# Crystals of space group R32 that contain fluorine: lattice parameter a and density

We calculated lattice parameter a and density for 8 crystals of space group R32 that contain fluorine with SevenNet-l3i5, using SevenNet. The table gives the results. The mean atomic mass is not a calculated result but follows from the formula.

| crystal | a (Å) | mean atomic mass (u) | density (g/cm³) |
|---|---|---|---|
| RbZn2BO3F2 | 4.987 | 35 | 3.225 |
| RbBe2BO3F2 | 4.472 | 22 | 2.803 |
| KBe2BO3F2 | 4.455 | 17 | 2.284 |
| KMg2BO3F2 | 4.935 | 21 | 1.962 |
| RbHg2BO3F2 | 5.264 | 65 | 5.032 |
| RbMg2BO3F2 | 4.956 | 26 | 2.357 |
| CsBe2BO3F2 | 4.490 | 28 | 3.227 |
| RbCd2BO3F2 | 5.281 | 45 | 3.483 |

In most cases, the mean atomic mass increases as the lattice parameter a does. The trend does not hold for KMg2BO3F2 and RbBe2BO3F2. With 4.935 Å against 4.472 Å, the lattice parameter a of KMg2BO3F2 is larger, while its mean atomic mass, 21 u against 22 u, is lower. With almost equal lattice parameter a, 5.264 Å for RbHg2BO3F2 and 5.281 Å for RbCd2BO3F2, the two differ clearly in mean atomic mass: 65 u against 45 u.